### Point defects in crystals that contain tungsten: maximum gap near the Fermi level and outward shift of the neighbours

This entry collects the maximum gap near the Fermi level and outward shift of the neighbours of 9 point defects in crystals that contain tungsten. The values are results of PBE+D3(BJ) calculations performed with GPAW.

```
crystal	crystal structure	defect	max. gap near the Fermi level (eV)	mean outward shift of neighbours (Å)
WMoS4	P-3m1	W-on-Mo antisite, cell of 48 atoms	0.8	0.00
W2MoSe2S4	P3m1	Mo-on-W antisite (site 1 of 2), cell of 36 atoms	0.7	0.00
W2Se3S	Pmn2_1	Se vacancy (site 3 of 3), cell of 23 atoms	0.6	-0.08
WMoTe2Se2	P3m1	Te-on-Se antisite (next to 3 Mo), cell of 24 atoms	0.6	0.05
WMoSe2S2	P3m1	Se vacancy (next to 3 W), cell of 23 atoms	0.4	-0.06
WS2	P6_3/mmc	S vacancy, cell of 23 atoms	0.4	-0.04
W2TeS3	Imm2	S-on-W antisite (site 3 of 3), cell of 24 atoms	0.3	0.03
W3MoSeS7	P3m1	S vacancy (site 7 of 7), cell of 47 atoms	0.2	-0.03
W4Te3S5	Pm	S-on-W antisite (site 2 of 4), cell of 24 atoms	0.2	0.05
```

A mean outward shift of the neighbours of 0.04 Å is found for the 3 crystals that contain tellurium, and one of -0.04 Å for all other crystals in the table. For the crystals listed, knowledge of the outward shift of the neighbours gives little indication of the maximum gap near the Fermi level.